### Crystals that contain phosphorus, with calculated bulk modulus, formation energy, Poisson's ratio and shear modulus

This entry gives bulk modulus, formation energy, Poisson's ratio and shear modulus for 8 crystals that contain phosphorus. The values come from LDA calculations in CP2K.

| crystal | structure | bulk modulus (GPa) | formation energy (eV/atom) | Poisson's ratio | shear modulus (GPa) |
|---|---|---|---|---|---|
| Al3PN2 | Imm2 | 147 | −1.20 | 0.26 | 85.2 |
| Al4AsP3 | Amm2 | 85 | −0.60 | 0.26 | 47.6 |
| Al4AsP3 | P3m1 | 85 | −0.59 | 0.27 | 45.9 |
| Al2AsP | R3m | 81 | −0.56 | 0.26 | 45.9 |
| Al4As3P | R3m | 78 | −0.53 | 0.26 | 44.4 |
| Al2GaSb2P | P3m1 | 64 | −0.26 | 0.26 | 37.1 |
| GaIn2As2P | I-4m2 | 67 | −0.24 | 0.28 | 34.6 |
| In4BAsP4 | Imm2 | 77 | 0.00 | 0.32 | 30.7 |

The formation energy of In4BAsP4 is 0.00 eV/atom, the highest here. The formation energy of Al3PN2 is −1.20 eV/atom, the lowest here. Shear modulus and formation energy tend to move in opposite directions. Where the shear modulus is higher, the formation energy is mostly lower.